Using rev-vdW-DF2 in CP2K, we calculated the lattice parameter c and lattice parameter b of 10 crystals of space group C2/m that contain tellurium, which the table below summarizes.

| crystal | c (Å) | b (Å) |
|---|---|---|
| WMoTe4 | 6.23 | 3.599 |
| Ge6Te2SeS3 | 6.93 | 4.045 |
| PtMoTe4 | 7.12 | 3.799 |
| Sb4Te3Se3 | 7.34 | 4.252 |
| AlCuSb4Te8 | 7.42 | 4.292 |
| Sn6Te2SeS3 | 7.43 | 4.333 |
| NbSnTe4 | 7.60 | 3.859 |
| Pb6Te2SeS3 | 7.66 | 4.433 |
| ZrTi2Te2Se4 | 9.08 | 3.682 |
| ZrHf2Te2Se4 | 9.15 | 3.826 |

Ordering the crystals by lattice parameter c does not produce a recognizable trend in the lattice parameter b. Going down the group (Ge6Te2SeS3 4.045 Å, Sn6Te2SeS3 4.333 Å, Pb6Te2SeS3 4.433 Å), the lattice parameter b increases at every step. Values of the lattice parameter b lie between 3.599 Å, for WMoTe4, and 4.433 Å, for Pb6Te2SeS3.

Whether each of these crystals can be synthesised is not established by such calculations. Some of them exist only on paper.